This table covers formation energy, effective hole mass, minimum direct gap and effective electron mass for 7 crystals of three elements. The numbers come from calculations. They were run in VASP with PBE+rVV10L.

```
crystal   structure  formation energy (eV/atom)  hole mass (mₑ)  minimum direct gap (eV)  electron mass (mₑ)
Ga3InSe4       P3m1                      −0.526           0.199                     0.58                0.10
Hf3GeO8        C2/m                      −3.089           1.986                     2.32                0.52
Si3GeO8        C2/m                      −2.455           1.281                     3.62                0.42
Zr3GeO8        C2/m                      −2.984           2.079                     2.17                0.61
GeSn3O8        C2/m                      −1.714           1.492                     0.68                0.17
HgPbI4         R-3m                      −0.672           0.908                     1.55                0.50
CdPbI4         R-3m                      −0.841           1.121                     2.16                0.46
```

The formation energy and the effective hole mass tend to move in opposite directions. A higher formation energy usually comes with a smaller effective hole mass. An exception is Zr3GeO8 compared with Hf3GeO8. Its formation energy is higher: −2.984 eV/atom versus −3.089 eV/atom. Its effective hole mass is larger: 2.079 mₑ versus 1.986 mₑ. Consider the crystals that contain germanium. There are 4 of them. On average their formation energy is −2.561 eV/atom, against −0.680 eV/atom for the others.